## Computed densities of states near the Fermi level for crystals of three elements

The densities of states near the Fermi level of the 8 crystals of three elements in the following table are calculated values, obtained with r2SCAN+rVV10 as implemented in VASP. The crystal structures used here had been relaxed beforehand with PBE+D3(BJ). Unlike the other columns, the mean atomic mass is derived from the formula rather than calculated.

```
crystal,structure,mean atomic mass (u),DOS within 0.2 eV of the Fermi level (states/eV per atom)
WAsBr,P-6m2,112.9,0.7
NbBiBr,P3m1,127.3,0.6
TaPtSe4,P2/m,115.3,0.5
VBiSe4,P-6m2,96.0,0.4
TaSnSe4,P2/m,102.6,0.4
HfTaSe4,C2/m,112.6,0.3
NiSnH3,Cmcm,36.1,0.1
Al4Te3Se3,P2/m,72.8,0.1
```

The density of states near the Fermi level and the mean atomic mass tend to rise together: where the density of states near the Fermi level is higher, the mean atomic mass is mostly higher too. The tendency does not hold for every pair. VBiSe4 has the higher density of states near the Fermi level (0.4 states/eV per atom against 0.3 states/eV per atom for HfTaSe4), yet its mean atomic mass of 96.0 u is lower than that of HfTaSe4, at 112.6 u.